This table gives calculated Fermi velocity and density of states near the Fermi level for 7 crystals of two elements. The method is PW91, and the program is FLEUR MaX-R8.1. The crystal structures had been relaxed with LDA before these calculations.

| crystal | structure | mean Fermi velocity (×10⁵ m/s) | DOS within 0.2 eV of the Fermi level (states/eV per atom) |
|---|---|---|---|
| Ag2Cl | CdI2 type | 9.226 | 0.2 |
| AuPt | CsCl type | 4.976 | 0.7 |
| Nb2W | CdI2 type | 5.269 | 0.8 |
| InSb | Pmmn | 11.778 | 0.4 |
| NiSi2 | fluorite | 6.593 | 0.3 |
| MnCo2 | CdI2 type | 2.979 | 1.5 |
| NiPt2 | fluorite | 2.263 | 1.4 |

MnCo2 has the highest density of states near the Fermi level in the table, 1.5 states/eV per atom, and Ag2Cl has the lowest, at 0.2 states/eV per atom. As a rule, though not without exceptions, a higher density of states near the Fermi level goes with a lower Fermi velocity in this table. The tendency does not hold for Nb2W and AuPt. The density of states near the Fermi level of Nb2W is higher (0.8 states/eV per atom against 0.7 states/eV per atom), but its Fermi velocity is higher (5.269 ×10⁵ m/s against 4.976 ×10⁵ m/s).